Results for crystals with the cubic perovskite structure that contain fluorine: lattice parameter a, formation energy and density

For 13 crystals with the cubic perovskite structure that contain fluorine, the table gives the lattice parameter a, formation energy and density as we calculate them with SevenNet-0, using SevenNet 0.13.0. The column of mean atomic masses needs no calculation, since the formula fixes it.

```
crystal   a (Å)  formation energy (eV/atom)  density (g/cm³)  mean atomic mass (u)
BaLiF3   4.0606                       −3.47              5.0                  40.3
BaCuF3   4.2582                       −2.57              5.5                  51.6
KZnF3    4.1256                       −2.55              3.8                  32.3
CsPbF3   4.8997                       −2.51              5.6                  79.4
BaInF3   4.8154                       −2.44              4.6                  61.8
CsCdF3   4.5680                       −2.44              5.3                  60.5
RbCdF3   4.5077                       −2.44              4.6                  51.0
KCdF3    4.4748                       −2.42              3.9                  41.7
BaAgF3   4.5625                       −2.41              5.3                  60.4
CsTlF3   4.7966                       −2.19              5.9                  78.9
LiCdF3   4.4140                       −2.11              3.4                  35.3
KAgF3    4.3877                       −1.83              4.0                  40.8
NaAgF3   4.3458                       −1.66              3.8                  37.6
```

- The lattice parameter a ranges from 4.0606 Å for BaLiF3 to 4.8997 Å for CsPbF3.
- Crystals with a larger lattice parameter a mostly have a higher mean atomic mass as well.
- LiCdF3 and BaCuF3 go against this tendency. The lattice parameter a of LiCdF3 is larger (4.4140 Å against 4.2582 Å), yet its mean atomic mass is lower (35.3 u against 51.6 u).
- Among the crystals that contain caesium, 3 in all, the mean lattice parameter a is 4.7548 Å. For the rest it is 4.3952 Å.
- Going down the group in the series KCdF3 4.4748 Å, RbCdF3 4.5077 Å, CsCdF3 4.5680 Å, the lattice parameter a increases at every step.